The values of band gap, volume per atom and density in the table come from PBE+D3(BJ) calculations in the unnamed code on 13 crystals with the rock-salt structure. The mean atomic mass does not come from the calculations but follows from the formula. Measured band gaps are usually larger than those that PBE+D3(BJ) yields.

```json
[
  {"crystal": "TaC", "mean atomic mass (u)": 96.48, "band gap (eV)": 0.0, "volume per atom (Å³)": 10.97, "density (g/cm³)": 14.6},
  {"crystal": "HfN", "mean atomic mass (u)": 96.25, "band gap (eV)": 0.0, "volume per atom (Å³)": 11.53, "density (g/cm³)": 13.9},
  {"crystal": "PbTe", "mean atomic mass (u)": 167.40, "band gap (eV)": 0.7, "volume per atom (Å³)": 33.87, "density (g/cm³)": 8.2},
  {"crystal": "PbS", "mean atomic mass (u)": 119.63, "band gap (eV)": 0.4, "volume per atom (Å³)": 26.13, "density (g/cm³)": 7.6},
  {"crystal": "ZrN", "mean atomic mass (u)": 52.62, "band gap (eV)": 0.0, "volume per atom (Å³)": 11.85, "density (g/cm³)": 7.4},
  {"crystal": "CoO", "mean atomic mass (u)": 37.47, "band gap (eV)": 0.0, "volume per atom (Å³)": 9.63, "density (g/cm³)": 6.5},
  {"crystal": "ZrB", "mean atomic mass (u)": 51.02, "band gap (eV)": 0.0, "volume per atom (Å³)": 14.36, "density (g/cm³)": 5.9},
  {"crystal": "SrO", "mean atomic mass (u)": 51.81, "band gap (eV)": 3.3, "volume per atom (Å³)": 17.06, "density (g/cm³)": 5.0},
  {"crystal": "MgO", "mean atomic mass (u)": 20.15, "band gap (eV)": 4.8, "volume per atom (Å³)": 9.32, "density (g/cm³)": 3.6},
  {"crystal": "RbBr", "mean atomic mass (u)": 82.69, "band gap (eV)": 4.3, "volume per atom (Å³)": 40.80, "density (g/cm³)": 3.4},
  {"crystal": "RbCl", "mean atomic mass (u)": 60.46, "band gap (eV)": 5.0, "volume per atom (Å³)": 35.73, "density (g/cm³)": 2.8},
  {"crystal": "NaCl", "mean atomic mass (u)": 29.22, "band gap (eV)": 5.2, "volume per atom (Å³)": 21.73, "density (g/cm³)": 2.2},
  {"crystal": "NaH", "mean atomic mass (u)": 12.00, "band gap (eV)": 3.9, "volume per atom (Å³)": 13.13, "density (g/cm³)": 1.5}
]
```

A higher density tends to go with a smaller band gap in this set. An exception is PbTe, whose density of 8.2 g/cm³ is higher than that of ZrB (5.9 g/cm³), while its band gap, 0.7 eV, is larger than that of ZrB, 0.0 eV.